## Crystals that contain aluminium: Fermi velocity and elastic constant C44

This table lists 12 crystals that contain aluminium. For each one it gives the Fermi velocity and elastic constant C44. All values were calculated with optB88-vdW in VASP.

| crystal | mean Fermi velocity (×10⁵ m/s) | C44 (GPa) |
|---|---|---|
| YAl3 (Cu3Au type) | 7.465 | 55 |
| TiAl (P4/mmm) | 3.638 | 107 |
| AlNi (R-3m) | 6.573 | 61 |
| Al2CoPt (Heusler) | 5.564 | 97 |
| ScAl (CsCl type) | 4.370 | 86 |
| Al2Au (antifluorite) | 10.863 | 48 |
| AlRh (CsCl type) | 4.819 | 103 |
| MnAlCoSi (F-43m) | 3.287 | 115 |
| Li2TiAl (Heusler) | 3.194 | 72 |
| Al2Co (antifluorite) | 5.639 | 47 |
| AlRu2Mo (Heusler) | 2.370 | 102 |
| Al2CoNi (Heusler) | 4.033 | 120 |

For the elastic constant C44, the two ends are Al2CoNi at 120 GPa and Al2Co at 47 GPa. Put the elastic constant C44 next to the Fermi velocity. Mostly, when one goes up, the other goes down. The trend isn't perfect. Compare AlRh with Li2TiAl. Elastic constant C44: 103 GPa and 72 GPa. Fermi velocity: 4.819 ×10⁵ m/s and 3.194 ×10⁵ m/s. So AlRh has the higher elastic constant C44, but its Fermi velocity is higher.